For 11 crystals that contain germanium, the density of states near the Fermi level and Fermi velocity below were calculated with LDA in CP2K. All calculations use structures relaxed earlier with PBEsol.

| crystal | DOS within 0.2 eV of the Fermi level (states/eV per atom) | mean Fermi velocity (×10⁵ m/s) |
|---|---|---|
| Ge3Sn (Fm-3m) | 0.52 | 12.3 |
| Ni2SiGe (Pmm2) | 0.31 | 5.8 |
| MgScGe2 (Amm2) | 0.45 | 4.3 |
| MnNi2Ge (Heusler) | 0.64 | 4.2 |
| CdCoNiGe (P4mm) | 0.58 | 3.7 |
| V2GeO (Cmmm) | 0.73 | 2.9 |
| Fe3Ge (Cu3Au type) | 0.79 | 2.6 |
| CrGe (P6_3/mmc) | 0.45 | 2.2 |
| Mn3Ge (Cu3Au type) | 1.15 | 1.9 |
| CrGe (NiAs type) | 1.05 | 1.8 |
| CrGe (zinc blende) | 0.73 | 1.7 |

Where the Fermi velocity is higher, the density of states near the Fermi level is mostly lower. One exception: MnNi2Ge has a higher Fermi velocity than CrGe (P6_3/mmc) (4.2 ×10⁵ m/s against 2.2 ×10⁵ m/s), while its density of states near the Fermi level is higher (0.64 states/eV per atom against 0.45 states/eV per atom). The Fermi velocity averages 1.9 ×10⁵ m/s over the 3 crystals that contain chromium and 4.7 ×10⁵ m/s over all others. Ge3Sn has the highest Fermi velocity in the table (12.3 ×10⁵ m/s), and CrGe (zinc blende) has the lowest (1.7 ×10⁵ m/s).